The table lists the volume per atom, c-axis product of resistivity and mean free path and density of 10 crystals of space group P4/mmm, calculated with r2SCAN in the unnamed plane-wave code.

```
crystal,volume per atom (Å³),c-axis product of resistivity and mean free path (×10⁻¹⁶ Ω m²),density (g/cm³)
TaMo,16.725,12.085,13.746
InCuPd2,15.244,12.003,10.653
ZnNi,11.558,6.330,8.913
In2Rh,21.111,20.674,8.719
Zn3Ni,12.834,8.273,8.243
Al3Rh2Ru,13.206,19.288,8.127
TiTaSi2,14.874,8.972,7.954
NbV3,14.509,3.776,7.031
Ti3Al2W,16.100,43.015,6.556
Ti2AlMo,16.044,17.037,5.658
```

The c-axis product of resistivity and mean free path of Ti3Al2W, 43.015 ×10⁻¹⁶ Ω m², is the largest in the table, and that of NbV3, 3.776 ×10⁻¹⁶ Ω m², is the smallest. A larger volume per atom mostly goes with a larger c-axis product of resistivity and mean free path. An exception is InCuPd2: its volume per atom is larger than that of Al3Rh2Ru (15.244 Å³ against 13.206 Å³), yet its c-axis product of resistivity and mean free path is smaller (12.003 ×10⁻¹⁶ Ω m² against 19.288 ×10⁻¹⁶ Ω m²). A further exception is NbV3. Its volume per atom of 14.509 Å³ is larger than that of Zn3Ni (12.834 Å³), yet its c-axis product of resistivity and mean free path of 3.776 ×10⁻¹⁶ Ω m² is smaller than the 8.273 ×10⁻¹⁶ Ω m² of Zn3Ni. Ti3Al2W and Ti2AlMo have nearly the same volume per atom, 16.100 Å³ and 16.044 Å³, but clearly different values of c-axis product of resistivity and mean free path, 43.015 ×10⁻¹⁶ Ω m² and 17.037 ×10⁻¹⁶ Ω m². The 3 crystals that contain aluminium have a mean c-axis product of resistivity and mean free path of 26.447 ×10⁻¹⁶ Ω m², the others one of 10.302 ×10⁻¹⁶ Ω m².